Data set: outward shift of the neighbours and maximum shift of a host atom of point defects in crystals that contain boron

Included here are 12 point defects in crystals that contain boron, each with its outward shift of the neighbours and maximum shift of a host atom. The calculations were carried out in VASP at the r2SCAN level.

| crystal | crystal structure | defect | mean outward shift of neighbours (Å) | max. shift of a host atom (Å) |
|---|---|---|---|---|
| Na3BN2 | P2_1/c | B vacancy, cell of 23 atoms | -0.77 | 1.687 |
| GaB2As3 | P3m1 | B-on-As antisite (site 5 of 6), cell of 36 atoms | -0.32 | 0.518 |
| TaB2 | P6/mmm | Ta vacancy, cell of 23 atoms | -0.05 | 0.047 |
| RhB | NiAs type | Rh vacancy, cell of 31 atoms | 0.03 | 0.071 |
| AlGaBAs3 | P3m1 | Al-on-Ga antisite, cell of 24 atoms | 0.00 | 0.004 |
| BPO4 | I-4 | P-on-B antisite, cell of 30 atoms | 0.12 | 0.676 |
| Hf4BC3 | Pm-3m | Hf vacancy (next to 2 B and 4 C), cell of 31 atoms | 0.09 | 0.126 |
| RuB2 | Pmmn | Ru vacancy, cell of 23 atoms | -0.08 | 0.121 |
| SrB6 | Pm-3m | Sr vacancy, cell of 55 atoms | -0.01 | 0.013 |
| ReB2 | P6_3/mmc | B vacancy, cell of 53 atoms | -0.03 | 0.044 |
| Al2InB5N8 | I-4m2 | Al-on-B antisite (4-fold site), cell of 32 atoms | 0.18 | 0.189 |
| AlBAs2 | I2_12_12_1 | Al vacancy (site 2 of 2), cell of 31 atoms | -0.12 | 0.252 |

The Al-on-B antisite in Al2InB5N8 has the largest outward shift of the neighbours of all entries, at 0.18 Å. At the other end is the B vacancy in Na3BN2, with -0.77 Å. Sorting by outward shift of the neighbours does not bring the values of maximum shift of a host atom into any recognisable order.